# Density of states near the Fermi level, formation energy and degree of spin polarisation near the Fermi level of crystals that contain palladium

For 8 crystals that contain palladium, we calculated the density of states near the Fermi level, formation energy and degree of spin polarisation near the Fermi level using PBEsol as implemented in SIESTA, and the results are collected here. The mean atomic mass comes from the formula alone and needs no calculation.

```
crystal,mean atomic mass (u),DOS within 0.2 eV of the Fermi level (states/eV per atom),formation energy (eV/atom),degree of spin polarisation (%)
LiMnPd2 (Heusler),68.7,0.27,-0.30,8
MnPd5 (Cmmm),97.8,1.12,-0.15,10
MnCo2Pd5 (Pm),88.1,0.96,0.00,60
Ni3Pd (Cu3Au type),70.6,1.65,0.05,79
Co6NiPd (Pm),64.8,1.10,0.06,74
CoPd (WC type),82.7,1.01,0.11,74
CoPd (R-3m),82.7,1.08,0.12,75
Co2Pd (I4/mcm),74.8,1.25,0.51,78
```

The formation energy and the degree of spin polarisation near the Fermi level broadly rise together: where the formation energy is higher, the degree of spin polarisation near the Fermi level is mostly higher. An exception appears for CoPd (WC type) and Ni3Pd, where CoPd (WC type) has the higher formation energy (0.11 eV/atom against 0.05 eV/atom) but a lower degree of spin polarisation near the Fermi level (74 % against 79 %).